Films that contain titanium: density of states near the Fermi level, surface energy and work function

The table below lists density of states near the Fermi level, surface energy and work function for 9 films that contain titanium. All values were calculated with r2SCAN in VASP.

```
crystal          crystal structure    film  DOS within 0.2 eV of the Fermi level (states/eV per atom)  surface energy (J/m²)  work function (eV)
HfTiNbN3(11-20)               P3m1   9.3 Å                                                      0.446                  2.558                 3.1
TiRu(110)                CsCl type  17.2 Å                                                      0.448                  2.805                 4.5
Ti2GaC(10-10)             P6_3/mmc  13.2 Å                                                      0.496                  2.745                 3.8
TiVCN(110)                  P4/mmm   6.2 Å                                                      0.638                  1.516                 3.5
TiPt3(111)              Cu3Au type   6.8 Å                                                      0.653                  1.970                 5.2
Ti3MoN2(100)                  Imm2   8.3 Å                                                      0.681                  1.983                 3.6
TiRuO4(100)                P-42_1m   7.0 Å                                                      0.711                  1.489                 6.5
Ti2CuRu(110)                P4/mmm   8.6 Å                                                      0.836                  2.088                 4.3
Ti2TaBi(110)                P4/mmm   4.9 Å                                                      1.369                  1.302                 4.2
```

Crystals with a higher surface energy mostly have a lower density of states near the Fermi level. It is a tendency, not a strict rule. Ti2CuRu(110) and TiVCN(110) go against this. Ti2CuRu(110) has the higher surface energy, 2.088 J/m² against 1.516 J/m². Yet its density of states near the Fermi level is higher, 0.836 states/eV per atom against 0.638 states/eV per atom.